Crystals of two elements: densities of states near the Fermi level

Calculations with PBE in Quantum ESPRESSO were carried out for 10 crystals of two elements. The table gives the resulting densities of states near the Fermi level. Unlike the other columns, the mean atomic mass is not obtained from the calculations but from the composition.

```
crystal           mean atomic mass (u)  DOS within 0.2 eV of the Fermi level (states/eV per atom)
Si3C2 (Imm2)                        22                                                       0.31
AlAs (NiAs type)                    51                                                       0.20
WMo (P2_1/m)                       140                                                       0.54
Ni2Si (P6_3/mmc)                    48                                                       0.58
TiAl4 (Immm)                        31                                                       0.67
V3Sn (Pm-3n)                        68                                                       1.49
Mg2Ag5 (C2/m)                       84                                                       0.27
CoTe2 (Pnnm)                       105                                                       0.76
Al2Cu (I4/mcm)                      39                                                       0.35
FeCo (P2_1/m)                       57                                                       0.85
```

Of the crystals in the table, V3Sn has the highest density of states near the Fermi level (1.49 states/eV per atom) and AlAs the lowest (0.20 states/eV per atom). No clear relation between the mean atomic mass and the density of states near the Fermi level is apparent in this table.